### Calculated band gaps of crystals that contain barium

Below you will find 15 crystals that contain barium, together with their band gaps. These numbers were calculated using GPAW and PW91. A separate method, PBEsol, was used to relax the crystal structures before these calculations were run. Bear in mind that the mean atomic mass needs no calculation of this kind, since it comes straight from the formula.

| crystal | structure | band gap (eV) | mean atomic mass (u) |
|---|---|---|---|
| BaSn2PbO6 | I4mm | 1.061 | 68 |
| BaPbO3 | cubic perovskite | 0.000 | 79 |
| BaSrTa2O6 | Fm-3m | 0.000 | 68 |
| Ba3LaTaAl3O12 | Amm2 | 0.000 | 50 |
| BaTiB2O6 | R-3 | 2.434 | 30 |
| BaTi2PbO6 | P4mm | 1.835 | 54 |
| Ba2CdWO6 | Fm-3m | 3.083 | 67 |
| BaNa4SrCd2Sb4 | Pm | 0.156 | 86 |
| BaCO3 | Pnma | 4.484 | 39 |
| BaSrZrHfO6 | P4_2/mmc | 3.480 | 59 |
| Ba2TiPbO6 | P4/mmm | 0.809 | 63 |
| BaHfS3 | P3m1 | 1.469 | 82 |
| Ba2CuWO6 | Fm-3m | 0.000 | 62 |
| BaSrHfPbO6 | P4_2/mmc | 1.850 | 71 |
| Ba2IBrF2 | P4mm | 4.316 | 87 |

For these crystals, the band gap and the mean atomic mass do not appear to be related in any clear way.